### Crystals of four elements: calculated effective electron mass, minimum direct gap and volume per atom

This table records the calculated effective electron mass, minimum direct gap and volume per atom for 13 crystals of four elements. All calculations were done with PBEsol in VASP 6.6.1.

```
crystal       structure  electron mass (mₑ)  minimum direct gap (eV)  volume per atom (Å³)
NaLiAs2Se4           Cm                 0.1                     0.57                  22.4
Zn3HgSeS3            Pm                 0.1                     0.61                  21.4
Sc6GaInN8            C2                 0.4                     0.88                  11.2
NaSbTeSe            R3m                 0.1                     1.20                  28.0
Cs2InBiF6         Fm-3m                 0.4                     1.85                  22.4
Na2La2Ti3O10     I4/mmm                 0.6                     2.22                  12.3
Sr2CaSn3O9       P4/mmm                 0.2                     2.33                  13.3
ZrSn2Pb3O9       P4/mmm                 0.3                     2.34                  13.8
BaSc2HfO6           R32                 0.5                     2.81                  12.9
LiNbZnO4         P4_122                 0.9                     3.00                  11.0
BaSrZr2O6          Imm2                 0.7                     3.58                  14.2
NaYBr2Cl2           R3m                 1.6                     3.78                  27.1
K2TeOF4            Cmcm                 1.4                     4.90                  17.9
```

K2TeOF4 gave the largest minimum direct gap of all the crystals listed (4.90 eV), and NaLiAs2Se4 gave the smallest minimum direct gap (0.57 eV). A larger minimum direct gap tended to go with a larger effective electron mass in this set. Sr2CaSn3O9 did not follow this tendency. Its minimum direct gap was larger than that of Sc6GaInN8 (2.33 eV against 0.88 eV), yet its effective electron mass was smaller, at 0.2 mₑ against 0.4 mₑ. Another exception was found for ZrSn2Pb3O9 and Na2La2Ti3O10. Although the minimum direct gap of ZrSn2Pb3O9 was larger (2.34 eV, compared with 2.22 eV for Na2La2Ti3O10), its effective electron mass of 0.3 mₑ was smaller than the 0.6 mₑ of Na2La2Ti3O10. A mean minimum direct gap of 0.79 eV was found for the 3 crystals that contain selenium, and one of 2.77 eV for all others.